### Summary of elastic constant C44, Young's modulus and volume per atom in crystals of space group P-3m1

SevenNet-l3i5+D3(BJ) calculations in SevenNet give the elastic constant C44, Young's modulus and volume per atom shown below for 9 crystals of space group P-3m1.

| crystal | C44 (GPa) | Young's modulus (GPa) | volume per atom (Å³) |
|---|---|---|---|
| Ba5Ta2Nb2O15 | 47 | 148.61 | 14.611 |
| ZrTiS4 | 17 | 71.43 | 20.061 |
| CeCuSnH | 45 | 84.81 | 17.342 |
| GdScF6 | 27 | 106.54 | 13.878 |
| HfSn4Se10 | 10 | 42.43 | 25.928 |
| CeCuGeH | 47 | 113.79 | 15.372 |
| TiSnS4 | 16 | 70.27 | 20.203 |
| CeCuSiH | 51 | 118.13 | 14.879 |
| Sr5Ta2Nb2O15 | 29 | 126.99 | 13.512 |

Crystals whose volume per atom is larger tend to have a lower Young's modulus. One case against the tendency is CeCuSiH versus GdScF6: volume per atom 14.879 Å³ against 13.878 Å³, but Young's modulus 118.13 GPa against 106.54 GPa, so the Young's modulus of CeCuSiH is higher.

The Young's modulus drops steadily down the group (CeCuSiH 118.13 GPa, CeCuGeH 113.79 GPa, CeCuSnH 84.81 GPa). Mean Young's modulus: 65.84 GPa for the 3 crystals that contain tin, 114.25 GPa for the others. With 148.61 GPa, Ba5Ta2Nb2O15 tops the table in Young's modulus. At the bottom is HfSn4Se10, with 42.43 GPa.